**How crystals of space group Pm-3m compare in formation energy and mean nearest-neighbour distance**

Calculations with LDA in SIESTA supply the formation energy and mean nearest-neighbour distance of 12 crystals of space group Pm-3m, which the following table sets side by side. One column, the mean atomic mass, stands apart: the formula determines it, not the calculations.

```
crystal   formation energy (eV/atom)  mean atomic mass (u)  mean nearest-neighbour distance (Å)
BaSr3Cl8                     -2.9288                  57.0                                 2.98
Mn4Te3Se                      0.3215                  85.2                                 2.73
Mg3SbH3                       0.1415                  28.2                                 2.59
Mg3AsH3                      -0.1495                  21.6                                 2.44
Sc3TlC                       -0.7568                  70.3                                 2.42
Mg3PH3                       -0.2257                  15.3                                 2.38
Sc3AgN                       -1.2053                  51.3                                 2.35
Sc4SN3                       -2.3121                  31.7                                 2.31
ZnCd3O4                      -1.3910                  58.3                                 2.28
Nb4C3N                       -0.9005                  52.7                                 2.21
Ti3AlN4                      -2.1664                  28.3                                 2.08
Mn3GaC                       -0.1367                  49.3                                 2.02
```

No crystal here has a formation energy above that of Mn4Te3Se, 0.3215 eV/atom, and none falls below that of BaSr3Cl8, -2.9288 eV/atom. In these crystals, the mean nearest-neighbour distance does not follow the formation energy in any clear way. Among the crystals, 3 contain magnesium. Their mean formation energy is -0.0779 eV/atom, against -1.2751 eV/atom for all the others.